## Calculated distance to the site's neighbours and change in volume per atom for point defects in crystals that contain cerium

Listed here are the distance to the site's neighbours and change in volume per atom of 13 point defects in crystals that contain cerium. All values were obtained from PBEsol calculations run in VASP 6.6.1.

| crystal | crystal structure | defect | mean distance to neighbours (Å) | change in volume (%) |
|---|---|---|---|---|
| LaCeFe2Si2 | P4mm | Sr-doped, cell of 24 atoms | 3.1831 | 0.826 |
| LaCeRu4 | F-43m | Y-doped, cell of 24 atoms | 3.1453 | 0.030 |
| CeZrNi4 | F-43m | V-doped, cell of 24 atoms | 2.8881 | -0.970 |
| CeAs | rock salt | 25% Zr | 2.8760 | -6.220 |
| CeAl2 | cubic Laves | Ga-doped, cell of 24 atoms | 2.7837 | -0.313 |
| CeCoSn | P4/nmm | 12.5% Bi | 2.7441 | 0.911 |
| CeCu2Ge2 | I4/mmm | 10% Bi | 2.6778 | 3.471 |
| CeMo2Si2C | Cmmm | Lu-doped, +1% biaxial strain in the (110) plane, cell of 24 atoms | 2.5862 | -0.313 |
| CeO2 | fluorite | P-doped, cell of 24 atoms | 2.5229 | 5.037 |
| LaCeH4 | R-3m | 14.3% Sr | 2.4833 | 1.359 |
| CeNi2Ge2 | I4/mmm | 10% Ga | 2.3986 | 0.196 |
| LaCeO2 | R-3m | Y-doped, cell of 28 atoms | 2.3888 | -1.411 |
| CeRuPO | P4/nmm | 25% N | 2.2767 | 0.202 |

- In terms of distance to the site's neighbours, Sr-doped LaCeFe2Si2 comes out on top with 3.1831 Å, and CeRuPO with 25% N at the bottom with 2.2767 Å.
- No consistent tendency linking change in volume per atom to distance to the site's neighbours can be made out from these data.
- Of the crystals listed, 3 contain oxygen. Their mean distance to the site's neighbours is 2.3961 Å, against 2.7766 Å for the remainder.